**Maximum zone-centre phonon frequency without LO shift, shear modulus and effective hole mass of crystals of three elements**

The table lists maximum zone-centre phonon frequency without LO shift, shear modulus and effective hole mass for 6 crystals of three elements. All values were calculated at the PBEsol level with the unnamed plane-wave code.

```
crystal	structure	max. phonon at Γ, no LO shift (cm⁻¹)	shear modulus (GPa)	hole mass (mₑ)
Ba3Bi2O6	I4/mmm	559	33.0	0.190
Al6As5P	P3m1	434	39.2	0.311
Si3CO8	C2	1172	49.6	2.240
Ga5AsP4	R3m	379	51.0	0.194
Ga7AsP6	Cm	378	51.6	0.192
BSbO4	I4_1/amd	957	123.9	1.642
```

The highest maximum zone-centre phonon frequency without LO shift in the table is that of Si3CO8 (1172 cm⁻¹), the lowest that of Ga7AsP6 (378 cm⁻¹). Crystals with a higher maximum zone-centre phonon frequency without LO shift tend to have a larger effective hole mass. One exception: maximum zone-centre phonon frequency without LO shift is 559 cm⁻¹ for Ba3Bi2O6 and 379 cm⁻¹ for Ga5AsP4, while effective hole mass is 0.190 mₑ for Ba3Bi2O6 and 0.194 mₑ for Ga5AsP4, so the effective hole mass of Ba3Bi2O6 is smaller despite its higher maximum zone-centre phonon frequency without LO shift. Mean maximum zone-centre phonon frequency without LO shift: 896 cm⁻¹ for the 3 crystals that contain oxygen, 397 cm⁻¹ for the rest.